# Crystals that contain silicon and their effective hole mass, effective electron mass and minimum direct gap

For this table we took 13 crystals that contain silicon and ran vdW-DF-cx calculations in SIESTA 5.4.2 to get their effective hole mass, effective electron mass and minimum direct gap. Before any of this, the crystal structures had been relaxed with PBEsol.

```
crystal    structure  hole mass (mₑ)  electron mass (mₑ)  minimum direct gap (eV)
SiO2        P4_12_12             1.8               0.573                     5.71
Li4SiO4         Cmcm             2.6               0.603                     5.42
Si2SnO6           C2             3.0               0.660                     3.57
SiGeO4          C2/m             1.3               0.374                     2.78
Hf3Si3N8          R3             1.5               1.056                     2.72
Mg2SiSnN4        I-4             1.1               0.263                     2.59
Al2SiSnO6         R3             1.8               0.697                     2.36
HfSi2SnO8         Pm             1.7               0.464                     2.19
SnSiO4            P2             4.7               0.467                     2.12
Si2GeSnO8         Pm             1.4               0.336                     2.11
Si2SnPbO8         Pm             3.4               0.285                     0.66
Si3GeSn           Cm             0.1               0.232                     0.61
Si3Pb3N8          R3             1.4               0.143                     0.44
```

Looking down the minimum direct gap column, SiO2 came out on top with 5.71 eV, while Si3Pb3N8 was at the other end with 0.44 eV. When we lined up effective electron mass against minimum direct gap, the crystals with a larger effective electron mass mostly had a larger minimum direct gap too, though not in every case. Hf3Si3N8 and SiO2 were among the cases that broke the trend. With 1.056 mₑ, Hf3Si3N8 had an effective electron mass that was larger than the 0.573 mₑ of SiO2, and still its minimum direct gap of 2.72 eV was smaller than the 5.71 eV of SiO2.